## Data brief: work function and maximum atomic spin moment of films with (11-20) faces

Calculations with r2SCAN in the unnamed code gave the work function and maximum atomic spin moment of 8 films with (11-20) faces, which are listed in the table. All structures were taken from prior relaxations with PBE.

```
crystal              crystal structure                    film  work function (eV)  max. spin moment of an atom (μB)
Co2Pt3Ir(11-20)                      –  8 Å, Ir at the surface                 5.1                              2.19
CrAgTe2(11-20)                     R3m                   8.2 Å                 5.0                              3.31
CoPt(11-20)                          –  8 Å, Co at the surface                 4.8                              2.19
CoNiPt(11-20)                     P3m1                   6.6 Å                 4.7                              2.18
Al3Co3Ni2Pt2(11-20)                  –  8 Å, Co at the surface                 4.5                              2.05
FeCo(11-20)                       R-3m                   8.9 Å                 4.1                              3.20
Ta3V2N5(11-20)                       –   7 Å, V at the surface                 4.0                              1.24
Ta5V2N7(11-20)                       –  10 Å, V at the surface                 3.9                              1.25
```

The largest maximum atomic spin moment in the table belonged to CrAgTe2(11-20) (3.31 μB), the smallest to Ta3V2N5(11-20) (1.24 μB). A larger maximum atomic spin moment tended to go with a larger work function. FeCo(11-20) (maximum atomic spin moment 3.20 μB, work function 4.1 eV) and CoNiPt(11-20) (maximum atomic spin moment 2.18 μB, work function 4.7 eV) did not fit: the crystal with the larger maximum atomic spin moment had the smaller work function.